## Calculated density of states near the Fermi level, density and mean nearest-neighbour distance of crystals that contain selenium

This entry collects the density of states near the Fermi level, density and mean nearest-neighbour distance of 10 crystals that contain selenium. The values are results of PBEsol calculations performed with SIESTA.

| crystal | structure | DOS within 0.2 eV of the Fermi level (states/eV per atom) | density (g/cm³) | mean nearest-neighbour distance (Å) |
|---|---|---|---|---|
| MgHg3Te3Se | P4/mmm | 0.427 | 8.7 | 2.9518 |
| Mg3PtTe2Se2 | Pmmm | 0.327 | 6.2 | 2.7591 |
| ZnSe | NiAs type | 0.056 | 6.4 | 2.6590 |
| TlPd5Se | P4/mmm | 0.463 | 11.6 | 2.6381 |
| CaPd5Se | P4/mmm | 0.373 | 9.2 | 2.6350 |
| LiTiSe2 | P-3m1 | 0.583 | 4.9 | 2.6037 |
| ZnPd5Se | P4/mmm | 0.259 | 10.4 | 2.6030 |
| KNaNb2Se6 | Pmm2 | 0.114 | 4.5 | 2.5908 |
| BaNiSeO | Cmcm | 0.756 | 6.3 | 2.2501 |
| AlSbSe2O2 | Cmmm | 0.373 | 5.4 | 2.1379 |

Comparison of the mean nearest-neighbour distance with the density of states near the Fermi level reveals no consistent tendency in either direction.